## Calculated band gap, volume per atom and density of crystals of two elements

Below are the band gap, volume per atom and density of 10 crystals of two elements. The values come from HSE06 calculations done in VASP, not from measurement.

| crystal | band gap (eV) | volume per atom (Å³) | density (g/cm³) |
|---|---|---|---|
| HgTe (zinc blende) | 0.00 | 35.7 | 7.639 |
| AlAs (wurtzite) | 2.41 | 22.9 | 3.697 |
| BeTe (zinc blende) | 2.64 | 22.4 | 5.059 |
| SiGe (wurtzite) | 0.98 | 21.3 | 3.925 |
| Si3Ge (P-4m2) | 0.96 | 20.7 | 3.143 |
| MoS2 (P6_3/mmc) | 1.98 | 20.1 | 4.401 |
| BeS (P6_3/mmc) | 5.25 | 19.0 | 1.791 |
| NaH (P6_3/mmc) | 4.26 | 16.3 | 1.220 |
| AgRh (WC type) | 0.00 | 15.4 | 11.348 |
| CuAu (P4/mmm) | 0.00 | 14.8 | 14.568 |

In most cases, the crystal with the higher density has the smaller band gap. Compare BeTe and Si3Ge: BeTe has a higher density, 5.059 g/cm³ against 3.143 g/cm³, and still its band gap of 2.64 eV is larger than the 0.96 eV of Si3Ge.